Computed effective hole mass and band gap for a set of crystals that contain titanium

Using Quantum ESPRESSO at the r2SCAN level, the effective hole mass and band gap were computed for 10 crystals that contain titanium, and the table below reports them. A prior relaxation with PBEsol provided the crystal structures on which these calculations are based.

```
crystal,structure,hole mass (mₑ),band gap (eV)
TiSiC2,P6_3mc,0.822,1.277
La2MgTiO6,P4/mmm,1.013,2.360
BaSrTi2O6,P4mm,1.196,2.381
CaTiO3,R3m,1.234,2.888
SrCaTi2O6,P4mm,1.362,2.409
Li2La2Ti3O10,I4/mmm,1.376,2.631
Sr2ZrTiO6,Amm2,1.411,3.321
Na2La2Ti3O10,I4/mmm,1.542,2.646
TiSiO4,Cmmm,1.738,1.602
TiO2,P4_2/mnm,2.481,2.374
```

Among all entries, TiO2 shows the largest effective hole mass and TiSiC2 the smallest effective hole mass, with values of 2.481 mₑ and 0.822 mₑ respectively. The values for band gap and effective hole mass appear unrelated in this table.